Calculated band gap and longitudinal speed of sound of crystals with the zinc-blende structure

Every value in the table below is a calculated one: VASP was used with r2SCAN+rVV10 to obtain the band gap and longitudinal speed of sound of 9 crystals with the zinc-blende structure.

| crystal | band gap (eV) | longitudinal speed of sound (km/s) |
|---|---|---|
| SnC | 1.00 | 6.238 |
| CdS | 1.50 | 4.207 |
| SiC | 1.69 | 12.454 |
| GaN | 2.13 | 7.295 |
| SiGe | 0.72 | 6.631 |
| InP | 1.07 | 4.945 |
| InBi | 0.00 | 2.889 |
| HgTe | 0.00 | 2.786 |
| GeC | 1.86 | 8.380 |

The longitudinal speed of sound is highest for SiC (12.454 km/s) and lowest for HgTe (2.786 km/s). If you sort the table by longitudinal speed of sound, you will find that a higher longitudinal speed of sound generally means a larger band gap. Look at SiGe and CdS to see that the rule is not strict: SiGe has a higher longitudinal speed of sound (6.631 km/s against 4.207 km/s), but a smaller band gap (0.72 eV against 1.50 eV). The mean longitudinal speed of sound is 9.024 km/s for the 3 crystals that contain carbon and 4.792 km/s for all other crystals in the table.